### Films that contain cadmium: ionisation energy, band gap and electron affinity

The table below gives the ionisation energy, band gap and electron affinity of 6 films that contain cadmium, calculated with PBE+D3 in Quantum ESPRESSO 7.5. Each structure had already been relaxed with PBEsol, and these calculations were performed on the resulting geometries.

| crystal | crystal structure | film | ionisation energy (eV) | band gap (eV) | electron affinity (eV) |
|---|---|---|---|---|---|
| CdHgTeSe(11-20) | R3m | 8.9 Å | 5.227 | 0.8 | 4.4 |
| ZnCdTe2(11-20) | R3m | 8.9 Å | 5.249 | 1.6 | 3.6 |
| CdHgTeS(11-20) | R3m | 8.7 Å | 5.326 | 0.9 | 4.4 |
| MgCd2Te3(010) | Imm2 | 6.9 Å | 5.505 | 1.8 | 3.7 |
| ZnCd2SeS2(100) | I-4m2 | 8.1 Å | 5.680 | 1.6 | 4.1 |
| CdZnS2(11-20) | P3m1 | 7.9 Å | 6.110 | 2.2 | 3.9 |

If the table is divided according to whether the crystals contain zinc, the 3 that do have a mean electron affinity of 3.9 eV and the rest 4.2 eV. Crystals with a larger band gap tend, on the whole, to have a smaller electron affinity. CdZnS2(11-20) and ZnCdTe2(11-20) illustrate an exception: the band gap of CdZnS2(11-20) (2.2 eV) is larger than that of ZnCdTe2(11-20) (1.6 eV), but the electron affinity of CdZnS2(11-20) (3.9 eV) is larger than that of ZnCdTe2(11-20) (3.6 eV).